Collected here are the mean nearest-neighbour distance and band gap of 10 crystals that contain selenium. None of the values is taken from experiment, since each was obtained in an HSE06 calculation with the unnamed plane-wave code.

```
crystal            mean nearest-neighbour distance (Å)  band gap (eV)
ZnBeTeSe (Ima2)                                  2.373            2.4
ZnBeTeSe (P222_1)                                2.383            2.4
ZnSe (P6_3mc)                                    2.468            2.3
Bi2SeO2 (I4/mmm)                                 2.503            1.1
TiPbSe3 (P4mm)                                   2.515            0.7
BaTiSe3 (P4mm)                                   2.647            0.0
LuSe (rock salt)                                 2.810            0.0
SnPb4TeSe4 (R3m)                                 3.080            0.6
Pb2TeSe (C2/m)                                   3.103            1.0
Pb6Te3SeS2 (Pmmm)                                3.133            0.4
```

Averaged over the 3 crystals that contain zinc, the band gap comes to 2.4 eV, compared with 0.5 eV for the others. On the whole, the band gap is smaller where the mean nearest-neighbour distance is larger, even if not every pair of crystals follows this pattern. Not all crystals follow the trend, as Pb2TeSe and BaTiSe3 show. The mean nearest-neighbour distance is larger for Pb2TeSe (3.103 Å versus 2.647 Å), but the band gap of Pb2TeSe, 1.0 eV, is larger than that of BaTiSe3, 0.0 eV.